The table below lists lattice parameter a and band gap for 13 crystals of space group P4_2/mnm that contain oxygen, calculated with PBEsol in Quantum ESPRESSO 7.5.

```
crystal,a (Å),band gap (eV)
LiO,4.7317,3.14
CaTa2O6,4.8581,2.70
MgP2O6,4.2423,2.68
NaO,5.3902,2.23
MgSb2O6,4.6836,1.19
ZnSb2O6,4.6973,0.77
ZnO,5.5131,0.72
Nb2MnO6,4.7358,0.35
WO2,4.9655,0.00
VO2,4.5384,0.00
V2MoO6,4.6627,0.00
Nb2MoO6,4.8991,0.00
NbO2,4.9223,0.00
```

The 3 crystals that contain niobium have a mean band gap of 0.12 eV. The others have a mean of 1.34 eV. The lattice parameter a does not follow the band gap in any evident way here. Band gaps calculated with PBEsol are usually smaller than measured ones.